Band gaps of crystals of space group R3m from calculation

Using CP2K with rev-vdW-DF2, we calculated the band gaps of 16 crystals of space group R3m, and the results are collected in the table. All crystal structures had been relaxed with r2SCAN before these calculations. Only the formula is needed for the mean atomic mass, so it is not a result of the calculations.

| crystal | mean atomic mass (u) | band gap (eV) |
|---|---|---|
| Cs3RbLi2In2F12 | 47.78 | 5.42 |
| CsLuBr2Cl2 | 89.76 | 4.15 |
| Cs3RbLi2In2Cl12 | 57.66 | 3.27 |
| Cs3RbLi2In2Br12 | 84.33 | 2.13 |
| ZnS | 48.72 | 2.00 |
| Cs3RbLi2In2I12 | 112.53 | 1.02 |
| Sc3AlInN5 | 34.67 | 0.88 |
| Cd8Se5S3 | 86.89 | 0.46 |
| Al7Sb3P4 | 48.43 | 0.30 |
| HfVCN | 63.86 | 0.00 |
| In5As4P | 90.48 | 0.00 |
| Al5As2PN2 | 34.37 | 0.00 |
| Ga5As2PN2 | 55.74 | 0.00 |
| Al2In5Sb2P5 | 73.32 | 0.00 |
| Ga7Sb3P4 | 69.80 | 0.00 |
| Si5Ge4C | 44.30 | 0.00 |

Here, mean atomic mass and band gap show no consistent connection. Crystals that contain caesium, 5 in all, reach a mean band gap of 3.20 eV. The remaining ones come to 0.33 eV.